### Crystals of space group R3m compared by volume per atom and degree of spin polarisation near the Fermi level

Calculations with PBE in the unnamed code provided the volume per atom and degree of spin polarisation near the Fermi level of 10 crystals of space group R3m, which are summarized in the table below. The mean atomic mass listed in the table is not a calculated result. It follows directly from the chemical formula.

| crystal | mean atomic mass (u) | volume per atom (Å³) | degree of spin polarisation (%) |
|---|---|---|---|
| Mg2CoGeO4 | 30.5 | 10.51 | 100.0 |
| GaInFeO4 | 43.5 | 12.25 | 92.8 |
| MnGaInO4 | 43.4 | 12.51 | 74.0 |
| Co3Ni2Pt3 | 109.9 | 13.07 | 66.0 |
| Co3Cu2Pt3 | 111.1 | 13.32 | 49.6 |
| Ni2Pd2Rh3 | 91.3 | 13.66 | 33.3 |
| Ni2Pd2Pt3 | 130.8 | 14.41 | 46.3 |
| Fe3GeSn | 71.8 | 14.98 | 16.6 |
| CrCd2NiPt2 | 120.9 | 19.61 | 14.6 |
| CrCd2FePt2 | 120.5 | 20.01 | 10.6 |

When the crystals are compared pairwise, the one with the higher degree of spin polarisation near the Fermi level mostly has the smaller volume per atom. An exception is found in Ni2Pd2Pt3 and Ni2Pd2Rh3. The degree of spin polarisation near the Fermi level is 46.3 % for Ni2Pd2Pt3 and 33.3 % for Ni2Pd2Rh3, so Ni2Pd2Pt3 has the higher degree of spin polarisation near the Fermi level, while its volume per atom, 14.41 Å³, is larger than that of Ni2Pd2Rh3, 13.66 Å³. At the upper end of the degree of spin polarisation near the Fermi level column stands Mg2CoGeO4 with 100.0 %. At the lower end stands CrCd2FePt2 with 10.6 %. Among the entries, 3 contain oxygen. Their mean degree of spin polarisation near the Fermi level is 88.9 %, compared with 33.9 % for the rest.

These calculations say nothing about whether all of the crystals can be made, and some of them have so far been described only on paper.